The minimum direct gap and formation energy of 17 crystals of three elements were calculated with r2SCAN-L in VASP and are tabulated below.

\begin{tabular}{lrr}
\hline
crystal & minimum direct gap (eV) & formation energy (eV/atom) \\
\hline
Ca2MgSe3 (Cc) & 3.38 & -1.72 \\
NbGaPt (half-Heusler) & 0.58 & -0.62 \\
Ga2SiS (I-42d) & 1.60 & -0.34 \\
CaSiF6 (Fm-3m) & 7.80 & -3.55 \\
GePbP2 (I-42d) & 0.29 & 0.06 \\
ZrGaAu (half-Heusler) & 0.71 & -0.53 \\
HfGaAu (half-Heusler) & 1.00 & -0.45 \\
BaPH (R3m) & 1.38 & -0.90 \\
CsLaSe2 (R-3m) & 2.65 & -2.01 \\
NbInPt (half-Heusler) & 0.52 & -0.46 \\
CaSnF6 (Fm-3m) & 5.96 & -3.16 \\
CdGeP2 (I-42d) & 0.99 & -0.15 \\
CaTiF6 (Fm-3m) & 4.84 & -3.76 \\
B5SbAs4 (R3m) & 1.73 & 0.05 \\
MgZnO2 (P-4m2) & 2.20 & -2.19 \\
Sc2ZnO4 (R3m) & 3.20 & -3.03 \\
ZrPtGe (half-Heusler) & 1.93 & -1.00 \\
\hline
\end{tabular}

GePbP2 has the highest formation energy in the table, at 0.06 eV/atom, and CaTiF6 the lowest, at -3.76 eV/atom. Crystals with a higher formation energy generally have a smaller minimum direct gap. Although the formation energy of B5SbAs4 is higher than that of NbGaPt (0.05 eV/atom against -0.62 eV/atom), its minimum direct gap is larger (1.73 eV against 0.58 eV).